# Computed density and volume per atom for a set of crystals that contain bismuth

Using Quantum ESPRESSO at the PBEsol level, we calculated the density and volume per atom of 7 crystals that contain bismuth. The results are tabulated below. The calculations do not produce the mean atomic mass, which is determined by the formula of each crystal.

```
crystal           density (g/cm³)  volume per atom (Å³)  mean atomic mass (u)
ScBiO3 (Cc)                 7.477                  13.4                  60.4
BiH3 (ReO3 type)            4.896                  18.0                  53.0
Ga2BiAs (P-4m2)             6.514                  27.0                 105.8
Bi3SbTe4Se2 (Cm)            7.538                  31.2                 141.7
Al2GaBi3 (P3m1)             6.502                  32.0                 125.1
KPbBi (Imma)                7.229                  34.9                 151.8
KBi2 (I4_1/amd)             7.231                  35.0                 152.4
```

On the whole, the mean atomic mass tends to rise with the volume per atom. For BiH3 and ScBiO3 the pattern is reversed: BiH3 has the larger volume per atom (18.0 Å³ vs 13.4 Å³) but the lower mean atomic mass (53.0 u vs 60.4 u). KBi2 tops the table for volume per atom with 35.0 Å³, while ScBiO3 comes last with 13.4 Å³.